This table holds calculated band gaps for 12 crystals of three elements. The calculations were done in ABINIT at the AM05 level. Structural relaxation was done beforehand, with PBE. Unlike the other columns, the mean atomic mass is taken from the formula, not from the calculations.

| crystal | structure | band gap (eV) | mean atomic mass (u) |
|---|---|---|---|
| TaNbN2 | P3m1 | 0.0 | 75.47 |
| AgMo6S8 | R-3 | 0.0 | 62.67 |
| KRuO4 | I4_1/a | 0.0 | 34.03 |
| TaSiC2 | P3m1 | 0.0 | 58.26 |
| Zn2TeS | P3m1 | 0.2 | 72.60 |
| Pb2SeS | P4/mmm | 0.3 | 131.36 |
| TaSbO5 | Pm | 1.0 | 54.67 |
| TiSiO4 | Cmmm | 1.0 | 23.32 |
| ZrSiO4 | Cmmm | 1.3 | 30.55 |
| HfTeO4 | Cmmm | 1.4 | 61.68 |
| HfSiO4 | Cmmm | 1.8 | 45.10 |
| Hf3SnO8 | Cmmm | 2.7 | 65.18 |

The series TiSiO4 1.0 eV, ZrSiO4 1.3 eV, HfSiO4 1.8 eV replaces one element by the next heavier member of its group each time. The band gap grows with every replacement. Sorting the crystals by band gap does not bring the mean atomic mass into any recognisable order.